### Summary of calculated distance to the site's neighbours, maximum gap near the Fermi level and substitution energy in point defects in crystals that contain indium

This table covers 14 point defects in crystals that contain indium. The distance to the site's neighbours, maximum gap near the Fermi level and substitution energy shown for each were computed with PBE, and the runs were done in VASP 6.6.1.

\begin{tabular}{lrrrrr}
\hline
crystal & crystal structure & defect & mean distance to neighbours (Å) & max. gap near the Fermi level (eV) & substitution energy (eV) \\
\hline
In2O3 & R-3c & Si-doped, cell of 30 atoms & 1.8856 & 0.8 & -1.2 \\
Ga5InN6 & P3m1 & O-doped, cell of 36 atoms & 2.0832 & 0.5 & -1.2 \\
ScInN2 & R-3m & Al-doped, cell of 28 atoms & 2.1617 & 1.8 & 2.1 \\
Al5Ga2InN8 & P-42m & Hg-doped, cell of 32 atoms & 2.2185 & 1.6 & 7.0 \\
ScAlInN3 & P3m1 & C-doped, cell of 48 atoms & 2.2641 & 0.7 & 3.8 \\
Sc3InN4 & I4/mmm & Sn-doped, cell of 32 atoms & 2.2690 & 0.7 & 0.6 \\
YAlInN3 & P3m1 & O-doped, cell of 24 atoms & 2.3398 & 1.6 & -2.1 \\
AlGaInP3 & P3m1 & Ge-doped, cell of 24 atoms & 2.4092 & 1.0 & 1.0 \\
VInB2O6 & R-3 & Pb-doped, cell of 40 atoms & 2.4422 & 0.7 & 3.4 \\
Sc2AlInN4 & C2/m & Sr-doped, cell of 32 atoms & 2.4463 & 1.7 & 4.7 \\
Al2Ga3InN6 & P3m1 & Se-doped, cell of 36 atoms & 2.4807 & 0.3 & 2.6 \\
Al3InAs2P2 & Pm & S-doped, +2.4\% biaxial strain in the (001) plane, cell of 32 atoms & 2.5592 & 1.0 & 0.3 \\
AlInS3 & R3c & Sn-doped, cell of 30 atoms & 2.7002 & 1.0 & 0.9 \\
InBr & Cmcm & Te-doped, cell of 24 atoms & 3.1595 & 0.8 & 1.7 \\
\hline
\end{tabular}

The substitution energy is highest for Hg-doped Al5Ga2InN8, with 7.0 eV, and lowest for O-doped YAlInN3, with -2.1 eV. We see no clear trend linking the distance to the site's neighbours to the substitution energy in this set. The crystals Ge-doped AlGaInP3 and Sr-doped Sc2AlInN4 have nearly the same distance to the site's neighbours, 2.4092 Å and 2.4463 Å, but clearly different values of substitution energy, 1.0 eV and 4.7 eV. All defects here are neutral. Their energies refer to atoms exchanged with the pure elements.